# Change in volume per atom, maximum atomic spin moment, gap between filled and empty levels and distance to the site's neighbours for a set of point defects in crystals that contain gold

This table contains 7 point defects in crystals that contain gold. Their change in volume per atom, maximum atomic spin moment, gap between filled and empty levels and distance to the site's neighbours were computed with PBE in VASP.

| crystal | crystal structure | defect | change in volume (%) | max. spin moment of an atom (μB) | gap between filled and empty levels (eV) | mean distance to neighbours (Å) |
|---|---|---|---|---|---|---|
| KAuCl4 | P2_1/c | Zn-doped, cell of 24 atoms | -1.9 | 0.163 | 0.16 | 2.302 |
| YAuO2 | P6_3/mmc | F-doped, −1.5% biaxial strain in the (0001) plane, cell of 32 atoms | 1.1 | 0.322 | 0.02 | 2.330 |
| Au2O3 | Fdd2 | 8.33% N | 0.7 | 0.583 | 0.87 | 1.961 |
| CsAuCl3 | I4/mmm | Zn-doped, cell of 30 atoms | -0.4 | 0.393 | 0.15 | 2.426 |
| Cs2Au2Br3Cl3 | Fmm2 | Te-doped, cell of 30 atoms | 1.4 | 0.310 | 0.23 | 2.665 |
| KAuF4 | I4/mcm | Se-doped, cell of 24 atoms | 6.4 | 0.498 | 0.37 | 2.360 |
| NaAuF4 | I4/mcm | Sn-doped, cell of 24 atoms | 0.6 | 0.579 | 0.69 | 1.999 |

Among the crystals listed, Au2O3 with 8.33% N has the largest gap between filled and empty levels, at 0.87 eV, and F-doped YAuO2 the smallest, at 0.02 eV. A larger maximum atomic spin moment is in general accompanied by a larger gap between filled and empty levels. An exception is formed by F-doped YAuO2 and Zn-doped KAuCl4: F-doped YAuO2 has the larger maximum atomic spin moment (0.322 μB against 0.163 μB), yet its gap between filled and empty levels is smaller (0.02 eV against 0.16 eV).